Data for films that contain indium: calculated density of states near the Fermi level and work function

We calculated the density of states near the Fermi level and work function of 13 films that contain indium with r2SCAN. The calculations were run in VASP, and the results are collected in the table below. Before these calculations, the structures had been relaxed with another method, PBE.

\begin{tabular}{lrrrr}
\hline
crystal & crystal structure & film & DOS within 0.2 eV of the Fermi level (states/eV per atom) & work function (eV) \\
\hline
ScInCu2(110) & Heusler & 4.5 Å & 0.703 & 4.11 \\
In3Ni2(0001) & P-3m1 & 5.4 Å & 0.682 & 4.41 \\
La2InNi2(101) & P4/mbm & 6.9 Å & 0.626 & 2.95 \\
InAg3Sn2(100) & – & 7 Å, Sn at the surface & 0.545 & 4.27 \\
LuInAu2(110) & Heusler & 9.8 Å & 0.507 & 4.15 \\
In2Ni3Sb2(001) & C2/m & 5.1 Å & 0.483 & 4.36 \\
Al3In2(0001) & – & 12 Å, In at the surface & 0.446 & 3.68 \\
Al3In(100) & I4/mmm & 8.4 Å & 0.442 & 4.33 \\
In2Au5(001) & – & 12 Å, In at the surface & 0.424 & 4.45 \\
In6Sb5P(10-10) & P-3m1 & 7.3 Å & 0.337 & 4.25 \\
Al2InAg3(100) & – & 7 Å, Al at the surface & 0.308 & 4.48 \\
InAg2(11-20) & R-3m & 7.8 Å & 0.294 & 4.14 \\
AlInB2N4(010) & – & 10 Å, In at the surface & 0.214 & 4.21 \\
\hline
\end{tabular}

Among these crystals the work function is largest for Al2InAg3(100) and smallest for La2InNi2(101), with values of 4.48 eV and 2.95 eV. No clear connection between the work function and the density of states near the Fermi level can be seen in these data. The work function hardly differs between InAg3Sn2(100) and AlInB2N4(010), at 4.27 eV and 4.21 eV. Their densities of states near the Fermi level, 0.545 states/eV per atom and 0.214 states/eV per atom, differ clearly.